### Results for crystals of space group P4/mmm: mean nearest-neighbour distance and density

Below are calculated values for 19 crystals of space group P4/mmm. The table gives the mean nearest-neighbour distance and density, computed with r2SCAN in VASP.

```json
[
  {"crystal": "Na4H3F", "mean nearest-neighbour distance (Å)": 2.33, "density (g/cm³)": 1.799},
  {"crystal": "Ti5Al6Rh", "mean nearest-neighbour distance (Å)": 2.77, "density (g/cm³)": 4.453},
  {"crystal": "CsGeI2F", "mean nearest-neighbour distance (Å)": 2.87, "density (g/cm³)": 4.719},
  {"crystal": "Cu2ClF", "mean nearest-neighbour distance (Å)": 2.24, "density (g/cm³)": 5.441},
  {"crystal": "Na2TaNbO6", "mean nearest-neighbour distance (Å)": 2.14, "density (g/cm³)": 5.536},
  {"crystal": "CaTi2PbO6", "mean nearest-neighbour distance (Å)": 2.10, "density (g/cm³)": 6.149},
  {"crystal": "Ba2SrSn3O9", "mean nearest-neighbour distance (Å)": 2.22, "density (g/cm³)": 6.863},
  {"crystal": "Sb", "mean nearest-neighbour distance (Å)": 3.07, "density (g/cm³)": 6.873},
  {"crystal": "SnSb", "mean nearest-neighbour distance (Å)": 3.06, "density (g/cm³)": 6.905},
  {"crystal": "Ba2NbBiO6", "mean nearest-neighbour distance (Å)": 2.25, "density (g/cm³)": 7.058},
  {"crystal": "SrPb", "mean nearest-neighbour distance (Å)": 3.58, "density (g/cm³)": 7.240},
  {"crystal": "BaNb2PbO6", "mean nearest-neighbour distance (Å)": 2.21, "density (g/cm³)": 7.664},
  {"crystal": "Th2AsP", "mean nearest-neighbour distance (Å)": 3.12, "density (g/cm³)": 10.091},
  {"crystal": "HfNbCr2Mo4", "mean nearest-neighbour distance (Å)": 2.70, "density (g/cm³)": 10.288},
  {"crystal": "Al2CuIrRu2", "mean nearest-neighbour distance (Å)": 2.57, "density (g/cm³)": 10.791},
  {"crystal": "Ni4Cu5Pt", "mean nearest-neighbour distance (Å)": 2.45, "density (g/cm³)": 10.805},
  {"crystal": "TlPd5As", "mean nearest-neighbour distance (Å)": 2.60, "density (g/cm³)": 11.618},
  {"crystal": "TaVRu2", "mean nearest-neighbour distance (Å)": 2.62, "density (g/cm³)": 12.345},
  {"crystal": "TaCo6W", "mean nearest-neighbour distance (Å)": 2.51, "density (g/cm³)": 12.982}
]
```

In this table, the mean nearest-neighbour distance and the density show no clear relation. The mean nearest-neighbour distance ranges from 2.10 Å for CaTi2PbO6 to 3.58 Å for SrPb.